We calculated maximum zone-centre phonon frequency without LO shift and elastic constant C13 for 8 crystals of space group P4/mmm that contain ruthenium. The runs used PET-OMat-S in UPET. Results are in the table.

| crystal | max. phonon at Γ, no LO shift (cm⁻¹) | C13 (GPa) |
|---|---|---|
| Nb2Ru9Mo | 198 | 211.3 |
| RuW | 199 | 234.3 |
| Ti3Ru2Mo | 332 | 125.9 |
| Ta3AlRu2 | 285 | 142.2 |
| CuRuSi2 | 444 | 113.7 |
| Ti2TaNbRu4 | 259 | 180.4 |
| TiCuRu2 | 265 | 177.8 |
| Al3AuRu2 | 406 | 92.1 |

The maximum zone-centre phonon frequency without LO shift ranges from 198 cm⁻¹ for Nb2Ru9Mo to 444 cm⁻¹ for CuRuSi2. Crystals with a higher elastic constant C13 mostly have a lower maximum zone-centre phonon frequency without LO shift. RuW and Nb2Ru9Mo go against this. RuW has the higher elastic constant C13 (234.3 GPa against 211.3 GPa), yet its maximum zone-centre phonon frequency without LO shift is higher: 199 cm⁻¹ against 198 cm⁻¹.